For 8 films with (100) faces, the work function and density of states near the Fermi level given here were calculated with optB88-vdW, using SIESTA. The crystal structures had been relaxed with r2SCAN before these calculations were performed.

```
crystal	crystal structure	film	work function (eV)	DOS within 0.2 eV of the Fermi level (states/eV per atom)
PtSi(100)	Pnma	11.2 Å	5.035	0.26
RuC2(100)	Pmmn	3.8 Å	4.731	0.88
CoIrSiGe(100)	P2_1	9.2 Å	4.573	0.78
InNiPdSb(100)	Pmn2_1	5.5 Å	4.216	0.57
YPd2Ge2(100)	I4/mmm	8.4 Å	4.195	0.60
AlWMo(100)	I4mm	8.1 Å	3.885	0.80
SrPd2Ge2(100)	I4/mmm	6.6 Å	3.449	0.46
Lu2InPd2(100)	P4/mbm	11.4 Å	3.164	0.57
```

Comparing the work function with the density of states near the Fermi level across the table reveals no evident trend.